Computed density of states near the Fermi level, work function and mean nearest-neighbour distance of selected films with (10-10) faces

For 9 films with (10-10) faces, the density of states near the Fermi level, work function and mean nearest-neighbour distance were calculated with the unnamed plane-wave code at the r2SCAN+D3(BJ) level. The results are given in the table.

```
crystal             crystal structure                     film  DOS within 0.2 eV of the Fermi level (states/eV per atom)  work function (eV)  mean nearest-neighbour distance (Å)
ScCuSi(10-10)                       –  11 Å, Sc at the surface                                                       0.25                 3.1                                2.534
WMoN2(10-10)                    P-3m1                    9.8 Å                                                       0.37                 4.3                                2.109
Zn2Al7(10-10)                   P-31m                    4.2 Å                                                       0.37                 4.4                                2.769
HfAl2(10-10)                 P6_3/mmc                   13.6 Å                                                       0.38                 3.9                                2.714
Sc2VN3(10-10)                   P-3m1                   10.7 Å                                                       0.38                 2.9                                2.054
MgSc2Cu3Si3(10-10)                  –  11 Å, Mg at the surface                                                       0.41                 4.0                                2.529
LiSc2Cu3Si3(10-10)                  –  11 Å, Li at the surface                                                       0.45                 3.9                                2.505
Sc2CdCu3Si3(10-10)                  –  11 Å, Cd at the surface                                                       0.45                 4.5                                2.526
LiZrTa(10-10)                P6_3/mmc                   16.5 Å                                                       0.70                 3.4                                2.636
```

The extremes of the mean nearest-neighbour distance are given by Zn2Al7(10-10) with 2.769 Å at the upper end and by Sc2VN3(10-10) with 2.054 Å at the lower end. The work function and the mean nearest-neighbour distance appear to be unrelated within this set.